Calculated ionisation energy, electron affinity and band gap of films with (111) faces

The table below lists ionisation energy, electron affinity and band gap for 11 films with (111) faces. All values were calculated at the LDA level with GPAW.

```json
[
  {"crystal": "C(111)", "crystal structure": "diamond", "film": "18.5 Å, H-capped", "ionisation energy (eV)": 3.67, "electron affinity (eV)": 0.981, "band gap (eV)": 2.69},
  {"crystal": "K2S(111)", "crystal structure": "antifluorite", "film": "8.3 Å", "ionisation energy (eV)": 3.50, "electron affinity (eV)": 1.364, "band gap (eV)": 2.14},
  {"crystal": "CaF2(111)", "crystal structure": "fluorite", "film": "9.2 Å", "ionisation energy (eV)": 8.40, "electron affinity (eV)": 1.520, "band gap (eV)": 6.88},
  {"crystal": "K2Se(111)", "crystal structure": "antifluorite", "film": "17.2 Å", "ionisation energy (eV)": 3.61, "electron affinity (eV)": 1.563, "band gap (eV)": 2.05},
  {"crystal": "SnF2(111)", "crystal structure": "fluorite", "film": "16.7 Å", "ionisation energy (eV)": 5.61, "electron affinity (eV)": 2.600, "band gap (eV)": 3.01},
  {"crystal": "Si(111)", "crystal structure": "diamond", "film": "15.8 Å, H-capped", "ionisation energy (eV)": 4.83, "electron affinity (eV)": 4.067, "band gap (eV)": 0.76},
  {"crystal": "Ge(111)", "crystal structure": "diamond", "film": "13.0 Å, H-capped", "ionisation energy (eV)": 4.51, "electron affinity (eV)": 4.149, "band gap (eV)": 0.36},
  {"crystal": "Ag6SeO2(111)", "crystal structure": "–", "film": "8 Å, Se at the surface", "ionisation energy (eV)": 5.45, "electron affinity (eV)": 4.490, "band gap (eV)": 0.96},
  {"crystal": "Ag6SO2(111)", "crystal structure": "–", "film": "8 Å, S at the surface", "ionisation energy (eV)": 5.59, "electron affinity (eV)": 4.584, "band gap (eV)": 1.00},
  {"crystal": "Ag2O(111)", "crystal structure": "–", "film": "8 Å, O at the surface", "ionisation energy (eV)": 5.40, "electron affinity (eV)": 4.776, "band gap (eV)": 0.62},
  {"crystal": "CsAgGeCl6(111)", "crystal structure": "–", "film": "11 Å, Ag at the surface", "ionisation energy (eV)": 7.39, "electron affinity (eV)": 6.009, "band gap (eV)": 1.39}
]
```

The band gap and the electron affinity broadly move in opposite directions: a larger band gap usually comes with a smaller electron affinity. CsAgGeCl6(111) and Ge(111) do not follow this tendency. CsAgGeCl6(111) has the larger band gap (1.39 eV against 0.36 eV), but its electron affinity (6.009 eV) is larger than that of Ge(111) (4.149 eV). One more exception is given by CaF2(111) and C(111). Although the band gap of CaF2(111) is larger (6.88 eV compared with 2.69 eV), the electron affinity of CaF2(111) is larger (1.520 eV compared with 0.981 eV). In this table the band gap is largest for CaF2(111) and smallest for Ge(111), with values of 6.88 eV and 0.36 eV.